For 14 crystals that contain rhodium, we calculated the longitudinal speed of sound and Debye temperature with r2SCAN, using the unnamed code. The results are collected in the following table. Unlike the other columns, the mean atomic mass is simply worked out from the formula.

| crystal | structure | longitudinal speed of sound (km/s) | elastic Debye temperature (K) | mean atomic mass (u) |
|---|---|---|---|---|
| LaRh2 | cubic Laves | 4.54 | 274.9 | 114.91 |
| Cu2AgRh | P3m1 | 4.81 | 323.1 | 84.47 |
| Al2RhIr | P3m1 | 5.18 | 362.1 | 87.27 |
| ScRh | CsCl type | 5.55 | 367.5 | 73.93 |
| Nb6CoRh | Pm-3 | 6.04 | 414.4 | 89.91 |
| AlCuRh2 | Pmm2 | 5.91 | 428.9 | 74.09 |
| Al5RhWMo | P4/mmm | 6.08 | 429.1 | 64.70 |
| AlRh | R-3m | 6.11 | 432.9 | 64.95 |
| V3Rh5 | Amm2 | 6.32 | 464.3 | 83.42 |
| Al2CuRh | P4/mmm | 6.27 | 473.4 | 55.10 |
| RhSi | P2_13 | 6.63 | 478.5 | 65.50 |
| Rh3Ru | Cu3Au type | 6.57 | 526.3 | 102.45 |
| Rh2O3 | R-3c | 7.10 | 569.7 | 50.76 |
| Al6Co2RhRu3 | Cmmm | 7.08 | 579.5 | 57.16 |

Crystals with a higher Debye temperature mostly have a higher longitudinal speed of sound as well. An exception: AlCuRh2 has a Debye temperature of 428.9 K and Nb6CoRh one of 414.4 K, so the Debye temperature of AlCuRh2 is higher. Even so, the longitudinal speed of sound of AlCuRh2 (5.91 km/s) is lower than that of Nb6CoRh (6.04 km/s).